## Computed values for crystals that contain gallium: mean nearest-neighbour distance, formation energy, c-axis Drude plasma energy and c-axis phonon-limited resistivity at 300 K

For 15 crystals that contain gallium I ran PBEsol calculations in the unnamed plane-wave code. The table shows the resulting mean nearest-neighbour distance, formation energy, c-axis Drude plasma energy and c-axis phonon-limited resistivity at 300 K.

| crystal | mean nearest-neighbour distance (Å) | formation energy (eV/atom) | c-axis Drude plasma energy (eV) | c-axis phonon-limited resistivity at 300 K (μΩ cm) |
|---|---|---|---|---|
| CaGaN (P4/nmm) | 2.0265 | -0.801 | 2.16 | 61 |
| Ti2GaN (R3m) | 2.2348 | -1.320 | 2.71 | 41 |
| Ti2GaC (R-3m) | 2.2708 | -0.808 | 2.53 | 39 |
| Nb2GaC (R3m) | 2.3275 | -0.613 | 2.40 | 65 |
| AlGa2Co2 (P-3m1) | 2.3990 | -0.351 | 4.57 | 19 |
| Hf2GaC (R-3m) | 2.4147 | -0.797 | 2.79 | 42 |
| Ga3Pt2 (P-3m1) | 2.5230 | -0.609 | 4.04 | 27 |
| Ga2Cu3Ag (P3m1) | 2.5750 | 0.021 | 7.82 | 8 |
| AlGaIr2 (P4/mmm) | 2.5983 | -0.655 | 4.39 | 10 |
| GaInP2 (R-3m) | 2.5990 | -0.036 | 7.11 | 34 |
| SrGa3Pt (I4mm) | 2.6502 | -0.684 | 4.82 | 24 |
| NbGa3 (I4/mmm) | 2.6682 | -0.368 | 2.44 | 23 |
| TiGa2Ag (P-6m2) | 2.7500 | -0.244 | 2.37 | 72 |
| GaAg2Au (P-6m2) | 2.7869 | -0.045 | 6.76 | 7 |
| SrGa2 (P6/mmm) | 2.7923 | -0.518 | 2.85 | 57 |

- The c-axis Drude plasma energy ranges from 2.16 eV for CaGaN up to 7.82 eV for Ga2Cu3Ag.
- The c-axis Drude plasma energy and the c-axis phonon-limited resistivity at 300 K run against each other fairly well: a higher c-axis Drude plasma energy mostly means a lower c-axis phonon-limited resistivity at 300 K, with some exceptions.
- I'd point to GaInP2 and AlGaIr2 as one exception. The c-axis Drude plasma energy is 7.11 eV for GaInP2 and 4.39 eV for AlGaIr2, while the c-axis phonon-limited resistivity at 300 K is 34 μΩ cm for GaInP2 and 10 μΩ cm for AlGaIr2, so the c-axis phonon-limited resistivity at 300 K of GaInP2 is higher despite its higher c-axis Drude plasma energy.
- With a c-axis Drude plasma energy of 2.40 eV for Nb2GaC and 2.44 eV for NbGa3, the two are close, yet the c-axis phonon-limited resistivity at 300 K comes out at 65 μΩ cm and 23 μΩ cm.
- Taking only the 3 crystals that contain silver, the average c-axis Drude plasma energy is 5.65 eV. The remaining crystals average 3.57 eV.